## Calculated band gaps for crystals with the zinc-blende structure

Collected here are 7 crystals with the zinc-blende structure together with their band gaps, as calculated in FLEUR MaX-R8.1 with PBE. The calculations use crystal structures that had already been relaxed with another method, PBEsol. Unlike the other columns, the mean atomic mass is not calculated but taken from the chemical formula.

| crystal | band gap (eV) | mean atomic mass (u) |
|---|---|---|
| BN | 4.47 | 12.4 |
| AlAs | 1.46 | 51.0 |
| AlSb | 1.24 | 74.4 |
| TiGe | 0.18 | 60.2 |
| InSb | 0.00 | 118.3 |
| CdO | 0.00 | 64.2 |
| HgTe | 0.00 | 164.1 |

Crystals with a larger band gap tend to have a lower mean atomic mass. Not every pair fits, however. Compared with TiGe, AlSb has the larger band gap, 1.24 eV against 0.18 eV, and still its mean atomic mass of 74.4 u is higher than the 60.2 u of TiGe.